## Films that contain nickel and their computed density of states near the Fermi level and work function

Below are density of states near the Fermi level and work function of 8 films that contain nickel. They come from rev-vdW-DF2 calculations run in CP2K. The geometries used here were relaxed with PBEsol first.

```
crystal         crystal structure                    film  DOS within 0.2 eV of the Fermi level (states/eV per atom)  work function (eV)
Sc5NiAg4(110)                   –  9 Å, Ag at the surface                                                       0.99               3.667
CoNiRuGe6(110)               Imm2                  13.1 Å                                                       0.49               4.484
YNi2B2C(100)               I4/mmm                   7.0 Å                                                       0.48               4.354
Al3Ni2Pt(100)                Cmmm                   6.2 Å                                                       0.46               5.031
Al3Ni(010)                   C2/m                   8.3 Å                                                       0.41               4.501
CoNiSi4(11-20)               R-3m                   7.5 Å                                                       0.39               5.078
NiPdSi4(11-20)               R-3m                   3.9 Å                                                       0.38               4.497
NiSi2(111)               fluorite                  12.4 Å                                                       0.31               4.809
```

Sc5NiAg4(110) has the highest density of states near the Fermi level in the table, at 0.99 states/eV per atom. NiSi2(111) has the lowest, at 0.31 states/eV per atom. As a tendency, a larger work function goes with a lower density of states near the Fermi level. Al3Ni2Pt(100) and NiPdSi4(11-20) go against the tendency. The work function is larger for Al3Ni2Pt(100), at 5.031 eV against 4.497 eV. Its density of states near the Fermi level is still higher, at 0.46 states/eV per atom against 0.38 states/eV per atom.